The table below lists the mean nearest-neighbour distance, minimum optical phonon frequency and elastic constant C44 of 11 crystals that contain scandium, all calculated with MACE-MPA-0 in MACE.

\begin{tabular}{lrrrr}
\hline
crystal & structure & mean nearest-neighbour distance (Å) & min. optical phonon at Γ (cm⁻¹) & C44 (GPa) \\
\hline
Sc2FeGe2Sn4 & I4/mmm & 2.667 & 23.41 & 0.42 \\
ScCu2PS2 & I4/mmm & 2.417 & 17.05 & 5.01 \\
SrSc2B2O7 & R32 & 1.610 & 44.25 & 9.13 \\
YSc3Ga3In2As9 & P31m & 2.719 & 46.39 & 24.79 \\
ScSn3N4 & Pm-3m & 2.409 & -173.77 & 36.81 \\
ScPb2AsO6 & P4/mmm & 2.102 & -238.07 & 53.38 \\
CeScO3 & P3m1 & 2.189 & 124.07 & 61.07 \\
ScIn6BN8 & P-42m & 1.987 & 85.58 & 64.25 \\
Sc3AlO6 & R-3 & 2.001 & 151.61 & 91.14 \\
YSc2InN4 & P4mm & 2.249 & 109.56 & 126.19 \\
YSc5N6 & P-3m1 & 2.285 & 100.17 & 148.25 \\
\hline
\end{tabular}

In most rows, the elastic constant C44 is higher when the minimum optical phonon frequency is higher. This is a tendency rather than a strict rule. An exception appears with Sc2FeGe2Sn4 and ScPb2AsO6. Although Sc2FeGe2Sn4 has the higher minimum optical phonon frequency (23.41 cm⁻¹ against -238.07 cm⁻¹), its elastic constant C44 of 0.42 GPa is lower than the 53.38 GPa of ScPb2AsO6.

A further exception is found with SrSc2B2O7 and ScSn3N4. Of the two, SrSc2B2O7 has the higher minimum optical phonon frequency, 44.25 cm⁻¹ compared with -173.77 cm⁻¹ for ScSn3N4, but its elastic constant C44 is lower, at 9.13 GPa against 36.81 GPa. Of all the crystals listed, YSc5N6 has the highest elastic constant C44, 148.25 GPa, while Sc2FeGe2Sn4 has the lowest, 0.42 GPa. The 3 crystals that contain yttrium have a mean elastic constant C44 of 99.74 GPa. For the others, the mean is 40.15 GPa. Before going on, check the phonon frequencies for negative values. A negative value here means the frequency is imaginary, and that in turn means the structure is not stable in this form.